Calculated estimated Vickers hardness, elastic constant C13 and elastic constant C44 of crystals of three elements

In the table, 17 crystals of three elements appear with their estimated Vickers hardness, elastic constant C13 and elastic constant C44. Each value was calculated with PBE in VASP 6.6.1.

```
crystal	estimated Vickers hardness (GPa)	C13 (GPa)	C44 (GPa)
B2PN (P3m1)	28.0	55.39	166.81
AlBAs2 (P-4m2)	9.3	56.31	72.23
Al3PN2 (P3m1)	9.2	80.88	54.30
GaAlP2 (P-4m2)	7.4	56.64	62.21
Al4GaP5 (I-4m2)	7.2	59.48	61.34
Al3As2N (I-4m2)	7.2	66.53	56.58
Ga2AsP (P-4m2)	6.9	46.67	57.35
Al4AsP3 (R3m)	6.8	39.62	39.85
Al5As4P (R3m)	6.2	34.80	36.41
AlInP2 (R3m)	5.7	36.67	33.38
AlInP2 (P3m1)	5.6	35.30	30.64
Al2SbP (P-4m2)	5.5	45.78	45.01
Al3SbAs2 (P3m1)	5.3	29.97	30.88
Ga2SbP (P3m1)	5.2	23.00	28.81
GaAlSb2 (P-4m2)	4.4	33.32	36.21
InAlSb2 (P-4m2)	3.6	31.92	29.95
InAlSb2 (R3m)	3.5	22.01	20.93
```

The table showed a tendency for the elastic constant C44 to be higher in crystals whose estimated Vickers hardness was higher. This did not hold for AlInP2 (P3m1) and GaAlSb2. Although the estimated Vickers hardness was higher for AlInP2 (P3m1) (5.6 GPa) than for GaAlSb2 (4.4 GPa), the elastic constant C44 of AlInP2 (P3m1) (30.64 GPa) was lower than that of GaAlSb2 (36.21 GPa).

Likewise, Al3PN2 did not follow the pattern. Its estimated Vickers hardness was 9.2 GPa, higher than the 7.2 GPa of Al4GaP5, while its elastic constant C44 was 54.30 GPa and thus lower than the 61.34 GPa found for Al4GaP5. The highest estimated Vickers hardness in the table belonged to B2PN, at 28.0 GPa, while InAlSb2 (R3m) had the lowest estimated Vickers hardness, at 3.5 GPa. Taking only the 3 crystals that contain nitrogen, we obtained a mean estimated Vickers hardness of 14.8 GPa, compared with 5.9 GPa for all others.